The density, formation energy and volume per atom of crystals that contain germanium

This table collects 16 crystals that contain germanium together with their density, formation energy and volume per atom. The values come from calculations with PET-MAD-S 1.6, run in UPET. One column is different from the rest: the mean atomic mass follows from the formula and is not a calculated result.

| crystal | structure | density (g/cm³) | mean atomic mass (u) | formation energy (eV/atom) | volume per atom (Å³) |
|---|---|---|---|---|---|
| TaSiGe | P3_212 | 10.4 | 93.9 | -0.307 | 15.045 |
| Sc5GeTe4 | I4/m | 5.4 | 80.8 | -1.301 | 24.665 |
| Ge5Sn | P2_1 | 5.9 | 80.3 | 0.209 | 22.524 |
| V2WGe6 | C222 | 9.2 | 80.2 | -0.035 | 14.528 |
| SiGe5Sn2 | P3m1 | 5.1 | 78.6 | 0.082 | 25.579 |
| W3MoSi7Ge | Cm | 9.4 | 76.4 | -0.291 | 13.526 |
| Cu6GeSn | Pmm2 | 9.0 | 71.6 | 0.032 | 13.187 |
| HfTi2TaSi4Ge4 | C222 | 7.7 | 71.5 | -0.408 | 15.471 |
| TiGe2 | Fddd | 6.7 | 64.4 | -0.404 | 15.930 |
| SiGe3 | Cm | 4.6 | 61.5 | 0.003 | 22.141 |
| Si7Ge3Sn3C | Cm | 4.3 | 55.9 | 0.196 | 21.783 |
| SiGe | NiAs type | 4.7 | 50.4 | 0.493 | 17.741 |
| Li2CuGe | F-43m | 4.8 | 37.5 | -0.337 | 12.853 |
| GeF2 | P4_12_12 | 3.7 | 36.9 | -2.190 | 16.699 |
| TiGe2N4 | R3m | 5.8 | 35.6 | -0.531 | 10.261 |
| GePbC14 | Imm2 | 5.8 | 28.0 | 1.203 | 7.980 |

Of all the crystals in the table, GePbC14 has the highest formation energy, 1.203 eV/atom, and GeF2 has the lowest, -2.190 eV/atom. If you compare the volume per atom with the formation energy, no clear pattern shows up in this table.